Below are minimum direct gap and electron affinity of 11 films that contain germanium, all computed with LDA in CP2K 2026.2. Structures were relaxed beforehand with PBEsol.

\begin{tabular}{lrrrr}
\hline
crystal & crystal structure & film & minimum direct gap (eV) & electron affinity (eV) \\
\hline
Hg5Si2Ge3S5(11-20) & – & 9 Å, Si at the surface & 0.859 & 4.8 \\
Ge3SnTe2Se2(010) & Cm & 8.2 Å & 0.726 & 4.2 \\
MgGeN2(11-20) & R3m & 9.6 Å & 0.712 & 4.4 \\
GeO2(100) & Pbcn & 4.3 Å & 1.925 & 6.5 \\
Si2Ge3Sn(100) & I-4m2 & 8.1 Å, H-capped & 0.908 & 3.3 \\
SiGeO4(100) & Pmn2\_1 & 8.3 Å & 1.001 & 6.1 \\
Ge3TeSeS(010) & Cm & 4.0 Å & 1.099 & 4.0 \\
SiGe3(11-20) & P3m1 & 7.9 Å, H-capped & 1.778 & 3.0 \\
Si4GeSn(010) & Imm2 & 4.0 Å, H-capped & 1.577 & 3.2 \\
SiGeN2O(100) & P2\_1 & 9.6 Å & 3.036 & 4.3 \\
TiGeO4(100) & Cmmm & 9.6 Å & 0.927 & 6.9 \\
\hline
\end{tabular}

Minimum direct gap and electron affinity are not clearly related in these data. The largest minimum direct gap belongs to SiGeN2O(100) (3.036 eV), the smallest to MgGeN2(11-20) (0.712 eV).